The following table covers 14 crystals that contain gallium and gives their formation energy, density and effective electron mass as calculated with PBEsol in the unnamed code.

```
crystal,structure,formation energy (eV/atom),density (g/cm³),electron mass (mₑ)
La2AlGaO6,R-3,-3.0820,6.95,1.48
Al2GaInSb4,Pmm2,-0.1002,4.98,0.12
Ga2SiGeO7,Cm,-2.0718,4.90,0.32
ScGaIn2N4,R-3m,-0.4214,7.27,0.29
YGa3N4,Cm,-0.6909,5.69,0.16
YSc2Ga2InN6,Cm,-0.9330,6.26,0.43
Ga2CdO4,I-4,-1.6281,5.24,0.26
Sc2AlGa2N5,I-4m2,-1.1241,4.41,0.33
GaInCu2O4,P-3m1,-1.2162,6.36,0.47
GaCuS2,I-42d,-0.6242,4.49,0.13
ScAl2GaO6,Cm,-2.8236,4.44,0.39
Sc2Ga2SiO8,C2/m,-2.6351,4.63,0.57
YGaP2,P3m1,-0.5634,3.64,0.11
ScGaCu2O4,P-3m1,-1.8702,5.41,0.48
```

In general, where the effective electron mass is larger, the formation energy is lower. Compare YSc2Ga2InN6 and Ga2SiGeO7. The effective electron mass of YSc2Ga2InN6 is larger, 0.43 mₑ against 0.32 mₑ, yet its formation energy of -0.9330 eV/atom is higher than the -2.0718 eV/atom of Ga2SiGeO7. At -0.1002 eV/atom, the formation energy of Al2GaInSb4 is the highest in the set. La2AlGaO6 has the lowest, -3.0820 eV/atom. Splitting the table, the 7 crystals that contain oxygen give a mean formation energy of -2.1896 eV/atom, the remaining ones -0.6367 eV/atom.